This table holds volume per atom, density, density of states near the Fermi level and formation energy of 9 crystals of space group R3m that contain carbon. None of it is measured. I calculated everything with PBEsol in VASP.

```
crystal      volume per atom (Å³)  density (g/cm³)  DOS within 0.2 eV of the Fermi level (states/eV per atom)  formation energy (eV/atom)
NbVCN                         9.8            7.208                                                       0.42                     -0.8879
GeSnC3                       12.5            6.059                                                       0.14                      0.9912
Li2Sn2C3                     13.9            4.916                                                       0.32                      0.8674
ZrHf2PC                      16.8            9.736                                                       0.77                     -0.8365
Ta2Si3Ge3C2                  16.0            7.162                                                       0.59                      0.3891
Ti4TaC2N3                     9.8            7.426                                                       0.37                     -1.4496
RuWC                         11.5           14.281                                                       0.61                      0.1638
TiWMoC2                      11.4           10.204                                                       0.67                     -0.2766
HfTaC                        14.7           13.982                                                       0.60                     -0.6182
```

A higher density of states near the Fermi level tends to go with a higher density, though not in every case. One exception: ZrHf2PC has a higher density of states near the Fermi level than RuWC, 0.77 states/eV per atom against 0.61 states/eV per atom, but its density is lower, 9.736 g/cm³ against 14.281 g/cm³. The density of states near the Fermi level is highest for ZrHf2PC, with 0.77 states/eV per atom, and lowest for GeSnC3, with 0.14 states/eV per atom. Ta2Si3Ge3C2 and HfTaC have nearly the same density of states near the Fermi level, 0.59 states/eV per atom and 0.60 states/eV per atom, but clearly different densities: 7.162 g/cm³ and 13.982 g/cm³.